### Results for films that contain boron: mean nearest-neighbour distance, ionisation energy and minimum direct gap

For 18 films that contain boron, mean nearest-neighbour distance, ionisation energy and minimum direct gap were calculated with r2SCAN in the unnamed plane-wave code and are tabulated below.

```
crystal,crystal structure,film,mean nearest-neighbour distance (Å),ionisation energy (eV),minimum direct gap (eV)
Ga2InB2Sb5(11-20),R3m,8.2 Å,2.431,4.73,0.6
Ga4BSb2As3(11-20),R3m,6.0 Å,2.391,5.07,0.3
GaBSb2(11-20),R3m,8.0 Å,2.356,4.82,0.9
Ga2BSbAs2(11-20),P3m1,5.8 Å,2.272,5.15,0.4
AlInBAs3(100),Imm2,3.8 Å,2.251,4.69,0.9
AlGaBAs3(11-20),P3m1,9.6 Å,2.243,5.21,1.1
InB3Sb2P2(11-20),R3m,7.4 Å,2.111,5.11,1.0
BAs(110),zinc blende,11.9 Å,2.043,5.31,1.5
BP(11-20),wurtzite,6.3 Å,1.892,5.87,1.7
YB6(111),Pm-3m,4.7 Å,1.789,4.55,0.2
InBSbN(11-20),R3m,3.6 Å,1.783,4.93,1.7
AlIn2BN4(100),I-4,11.4 Å,1.716,5.24,0.7
AlBN2(010),Pmc2_1,10.1 Å,1.656,5.40,2.6
YInB2N4(010),Cm,7.2 Å,1.648,4.35,1.5
LiGeBO4(100),I-4,6.8 Å,1.594,5.91,3.1
TaBO4(110),I4_1/amd,13.2 Å,1.567,8.36,3.8
BN(110),zinc blende,11.5 Å,1.528,6.89,3.6
BAsO4(100),I-4,6.9 Å,1.488,7.42,4.1
```

The mean nearest-neighbour distance spans from 1.488 Å for BAsO4(100) to 2.431 Å for Ga2InB2Sb5(11-20). Broadly, a crystal with a larger minimum direct gap has a smaller mean nearest-neighbour distance. This does not hold for GaBSb2(11-20) and YB6(111). Although GaBSb2(11-20) has the larger minimum direct gap (0.9 eV against 0.2 eV), its mean nearest-neighbour distance of 2.356 Å is larger than the 1.789 Å of YB6(111). Compared with AlIn2BN4(100), AlGaBAs3(11-20) too has a larger minimum direct gap (1.1 eV to 0.7 eV) and yet a larger mean nearest-neighbour distance (2.243 Å to 1.716 Å).